Defect formation energy and maximum gap near the Fermi level of point defects in crystals that contain nitrogen

What follows is a table of 7 point defects in crystals that contain nitrogen. The defect formation energy and maximum gap near the Fermi level given for each were calculated in ABINIT with PBEsol.

| crystal | crystal structure | defect | defect formation energy (eV) | max. gap near the Fermi level (eV) |
|---|---|---|---|---|
| ScInN2 | R-3m | In-on-Sc antisite, +1.6% biaxial strain in the (0001) plane, cell of 28 atoms | 4.56 | 1.77 |
| Sc5Al3N8 | P-6m2 | N vacancy (site 4 of 5), cell of 47 atoms | 3.67 | 0.95 |
| AlN | wurtzite | Li interstitial, cell of 49 atoms | 3.67 | 4.05 |
| ScGaInN3 | P3m1 | N interstitial, cell of 25 atoms | 2.99 | 0.28 |
| Sc5Al2N7 | C2/m | Al-on-Sc antisite (site 3 of 3), cell of 42 atoms | 1.88 | 0.43 |
| Sc2AlN3 | C2/m | Al-on-Sc antisite (site 1 of 2), cell of 24 atoms | 1.48 | 0.62 |
| B2PN | R3m | N-on-P antisite, cell of 52 atoms | -2.17 | 0.43 |

- Of all the crystals in the table, the In-on-Sc antisite in ScInN2 has the highest defect formation energy, 4.56 eV, and the N-on-P antisite in B2PN the lowest, -2.17 eV.
- Crystals with a larger maximum gap near the Fermi level tend to have a higher defect formation energy as well, though the rule is not without exceptions.
- The tendency does not hold for the Al-on-Sc antisite in Sc2AlN3 and the N interstitial in ScGaInN3. Here the crystal with the larger maximum gap near the Fermi level, the Al-on-Sc antisite in Sc2AlN3 (0.62 eV against 0.28 eV), has the lower defect formation energy: 1.48 eV against 2.99 eV.

Each defect is taken as neutral, and its energy is given for exchange of atoms with the pure elements.